Density, minimum direct gap and volume per atom for crystals of space group Cmmm that contain fluorine

This table holds calculated density, minimum direct gap and volume per atom of 12 crystals of space group Cmmm that contain fluorine. Method: PBE, program: CP2K 2026.2. Unlike the other columns, mean atomic mass needs no calculation beyond the formula.

| crystal | density (g/cm³) | minimum direct gap (eV) | volume per atom (Å³) | mean atomic mass (u) |
|---|---|---|---|---|
| MgHgF4 | 5.67 | 2.3 | 14.69 | 50 |
| CaHgF4 | 5.12 | 2.5 | 17.13 | 53 |
| Sr2OF2 | 4.26 | 3.0 | 17.88 | 46 |
| NaAsF4 | 3.17 | 3.3 | 15.20 | 29 |
| CaCdF4 | 3.88 | 4.5 | 16.28 | 38 |
| Sc2BiF9 | 3.37 | 4.8 | 19.32 | 39 |
| CaZnF4 | 3.53 | 4.9 | 14.24 | 30 |
| Sc2InF9 | 2.98 | 5.4 | 17.42 | 31 |
| Ca3ZnF8 | 3.02 | 5.6 | 15.48 | 28 |
| LuSc2F9 | 3.38 | 5.6 | 17.86 | 36 |
| LaSc2F9 | 2.78 | 5.9 | 19.91 | 33 |
| YSc2F9 | 2.66 | 6.2 | 18.18 | 29 |

- Of all crystals here, YSc2F9 has the largest minimum direct gap and MgHgF4 the smallest.
- Where the density is higher, the minimum direct gap is usually smaller.
- CaZnF4 does not fit this trend. Its density is higher than that of NaAsF4 (3.53 g/cm³ against 3.17 g/cm³), yet its minimum direct gap is larger (4.9 eV against 3.3 eV).